## Summary of band gaps for crystals that contain tin

Calculations with LDA (VWN) in FLEUR MaX-R8.1 gave the band gaps listed here for 6 crystals that contain tin. Structural relaxation had been done separately, with rev-vdW-DF2. The mean atomic mass was not a calculated result but followed from the formula.

| crystal | structure | mean atomic mass (u) | band gap (eV) |
|---|---|---|---|
| TiSnS4 | P-3m1 | 49.1 | 0.25 |
| ZrSnS4 | P-3m1 | 56.4 | 0.69 |
| MoSn2S6 | R-3 | 58.4 | 0.00 |
| TiSn2Se3S3 | P3m1 | 68.7 | 0.00 |
| HfSnS4 | P-3m1 | 70.9 | 0.78 |
| GeSnSe4 | P-3m1 | 84.5 | 0.00 |

Along TiSnS4 0.25 eV, ZrSnS4 0.69 eV, HfSnS4 0.78 eV, with one element stepping down its group, each step raised the band gap. We saw no clear link between the mean atomic mass and the band gap of these crystals.